**Point defects in crystals that contain chromium: change in volume per atom and distance to the site's neighbours**

For 11 point defects in crystals that contain chromium, change in volume per atom and distance to the site's neighbours were calculated with SevenNet-l3i5, using SevenNet 0.13.0. The table gives the results.

<table>
<tr><th>crystal</th><th>crystal structure</th><th>defect</th><th>change in volume (%)</th><th>mean distance to neighbours (Å)</th></tr>
<tr><td>Cr4AlGaC2</td><td>P-6m2</td><td>Cd-doped, cell of 32 atoms</td><td>1.42</td><td>2.8110</td></tr>
<tr><td>CrIr3</td><td>Cu3Au type</td><td>W-doped, cell of 32 atoms</td><td>0.82</td><td>2.7444</td></tr>
<tr><td>Cr3P</td><td>I-4</td><td>4.17% Co</td><td>−0.31</td><td>2.6576</td></tr>
<tr><td>ThCr4Al8</td><td>I4/mmm</td><td>25% Co</td><td>−1.40</td><td>2.6136</td></tr>
<tr><td>Cr2CdSe4</td><td>spinel</td><td>12.5% Ti</td><td>0.93</td><td>2.6045</td></tr>
<tr><td>LaCrGe3</td><td>P6_3/mmc</td><td>25% Mn</td><td>0.66</td><td>2.5837</td></tr>
<tr><td>NaCrSe2</td><td>R-3m</td><td>14.3% Pt</td><td>0.75</td><td>2.5639</td></tr>
<tr><td>CrSi2</td><td>I4/mmm</td><td>V-doped, cell of 27 atoms</td><td>0.73</td><td>2.5227</td></tr>
<tr><td>CrS2</td><td>Pa-3</td><td>12.5% Cl</td><td>2.60</td><td>2.5208</td></tr>
<tr><td>Cr</td><td>bcc</td><td>6.25% Ti</td><td>1.85</td><td>2.5194</td></tr>
<tr><td>CrF3</td><td>R-3c</td><td>O-doped, cell of 32 atoms</td><td>0.18</td><td>1.8531</td></tr>
</table>

Of all entries, CrS2 with 12.5% Cl shows the largest change in volume per atom (2.60 %) and ThCr4Al8 with 25% Co the smallest (−1.40 %). No clear link between distance to the site's neighbours and change in volume per atom appears here. The distance to the site's neighbours of ThCr4Al8 with 25% Co (2.6136 Å) hardly differs from that of Cr2CdSe4 with 12.5% Ti (2.6045 Å). Their change in volume per atom, at −1.40 % and 0.93 %, differs a good deal.